**Table of films with (11-20) faces that contain nitrogen with their computed work function and density of states near the Fermi level**

For 12 films with (11-20) faces that contain nitrogen we calculated the work function and density of states near the Fermi level with PBEsol in CP2K, and the table collects the results. The geometry of each crystal comes from an earlier relaxation with PBE.

| crystal | crystal structure | film | work function (eV) | DOS within 0.2 eV of the Fermi level (states/eV per atom) |
|---|---|---|---|---|
| ZrHfTi2N4(11-20) | R-3m | 4.7 Å | 3.3 | 0.58 |
| HfTiCN(11-20) | R3m | 9.5 Å | 3.4 | 0.41 |
| HfVN2(11-20) | P-6m2 | 4.5 Å | 3.6 | 0.78 |
| Hf4C3N(11-20) | R-3m | 4.9 Å | 3.7 | 0.48 |
| Ta6C2N(11-20) | P312 | 10.8 Å | 3.7 | 0.57 |
| ZrHfN2(11-20) | P-6m2 | 7.9 Å | 3.8 | 0.54 |
| WMoN2(11-20) | P3m1 | 4.4 Å | 3.8 | 0.48 |
| Mo2N(11-20) | R-3m | 4.4 Å | 4.1 | 0.77 |
| NbN(11-20) | WC type | 5.9 Å | 4.1 | 0.63 |
| TaW2MoN4(11-20) | P3m1 | 5.8 Å | 4.3 | 0.53 |
| VWCN(11-20) | R3m | 7.6 Å | 4.4 | 0.61 |
| TaWN2(11-20) | P-6m2 | 7.3 Å | 4.6 | 0.44 |

Sorting by density of states near the Fermi level tells you little about the work function. The two don't follow each other in any obvious way in this set.